The lattice parameter a and density of crystals of the Cu3Au type

This table collects calculated lattice parameter a and density for 10 crystals of the Cu3Au type. The calculations were carried out in GPAW with PBEsol+D3. The mean atomic mass in the table is not a calculated result, as it follows directly from the chemical formula.

```
crystal  a (Å)  density (g/cm³)  mean atomic mass (u)
NiPt3     3.80            19.54                   161
MnPt3     3.84            18.78                   160
PtMo3     3.89            13.61                   121
NbRu3     3.82            11.82                    99
Cu3Pd     3.62            10.37                    74
Ti3Sn     4.06             6.50                    66
Fe3Ge     3.57             8.78                    60
Ni3Si     3.44             8.29                    51
AlCo3     3.50             7.90                    51
TiAl3     3.92             3.56                    32
```

The mean atomic mass and the lattice parameter a do not appear to be related in any obvious way here. The lattice parameter a ranges from 3.44 Å for Ni3Si up to 4.06 Å for Ti3Sn.